## Computed minimum direct gaps of crystals of two elements

We calculated minimum direct gaps for 7 crystals of two elements with BLYP in SIESTA 5.4.2, and the results are collected in the table below. We did not relax the structures in this step. That had already been done with r2SCAN. Unlike the other columns, mean atomic mass follows from the chemical formula alone.

```
crystal    structure  mean atomic mass (u)  minimum direct gap (eV)
HfO2            C2/m                    70                      5.1
AlN      zinc blende                    20                      4.7
HfO2          P2_1/c                    70                      4.1
SiC           P6_3mc                    20                      3.4
SnC           P6_3mc                    65                      1.0
FeB2            Pnma                    26                      0.6
Sc2Se3          Pnma                    65                      0.3
```

The largest minimum direct gap in the table belongs to HfO2 (C2/m), at 5.1 eV, and the smallest to Sc2Se3, at 0.3 eV. There is no obvious pattern connecting minimum direct gap with mean atomic mass in the table.